## A survey of electron affinity and ionisation energy in sheets that contain bismuth

The table below lists the electron affinity and ionisation energy of 10 sheets that contain bismuth, all calculated with HSEsol in VASP. The crystal structures had been relaxed beforehand with PBE+D3(BJ).

| crystal | form | electron affinity (eV) | ionisation energy (eV) |
|---|---|---|---|
| Bi2S2O | single layer | 4.154 | 5.4 |
| ScBiS3 | single layer | 4.221 | 7.0 |
| BiSbSe2I2 | 2 layers | 4.314 | 6.3 |
| Bi2Te3 | turned 180°, Te over Te | 4.359 | 5.5 |
| Bi3SbTe6 | single layer | 4.378 | 5.7 |
| BiSb3Te6 | 2 layers | 4.387 | 5.0 |
| BiSbTe3 | 2 layers | 4.392 | 5.1 |
| NaBiCl4 | 2 layers | 4.666 | 8.3 |
| BiSbS3 | single layer | 4.768 | 6.6 |
| BiSbTeSe2 | 2 layers | 4.823 | 5.7 |

Knowing the electron affinity of a crystal here tells us little about its ionisation energy, since the two do not appear to be related in any clear way. Of the crystals in the table, NaBiCl4 has the highest ionisation energy, at 8.3 eV, and BiSb3Te6 the lowest, at 5.0 eV.